## Results for crystals that contain lithium: volume per atom and density

The table lists volume per atom and density for 16 crystals that contain lithium, calculated with PBE in VASP 6.6.1.

| crystal | volume per atom (Å³) | density (g/cm³) |
|---|---|---|
| LiW (Cmmm) | 15.8 | 10.01 |
| LiRu (CsCl type) | 12.2 | 7.36 |
| Li2Rh (P1) | 14.7 | 4.40 |
| Li2Sm (P6/mmm) | 24.9 | 3.66 |
| Sr2Li (Cmcm) | 41.0 | 2.46 |
| LiF (P6/mmm) | 9.0 | 2.40 |
| Li4Al2Mo (P4/mmm) | 19.9 | 2.12 |
| LiCl (Pm) | 17.1 | 2.06 |
| LiMg3Cl6 (P-31m) | 24.0 | 2.02 |
| Li7Sb (Fm-3m) | 18.9 | 1.88 |
| Li3Br (Pm) | 28.5 | 1.47 |
| Li2F (antifluorite) | 12.8 | 1.42 |
| Li5Cl3 (P6/mmm) | 22.8 | 1.28 |
| LiBe (P4/mmm) | 11.0 | 1.20 |
| Li5C (P-6m2) | 15.5 | 0.83 |
| LiH (rock salt) | 8.0 | 0.82 |

The largest volume per atom in the table belongs to Sr2Li (41.0 Å³), the smallest to LiH (8.0 Å³). No clear relation between density and volume per atom is seen in this table. The density follows from two quantities: mean atomic mass and volume per atom. Dividing the first, in u, by the second, in Å³, and multiplying by 1.6605 yields the density in g/cm³.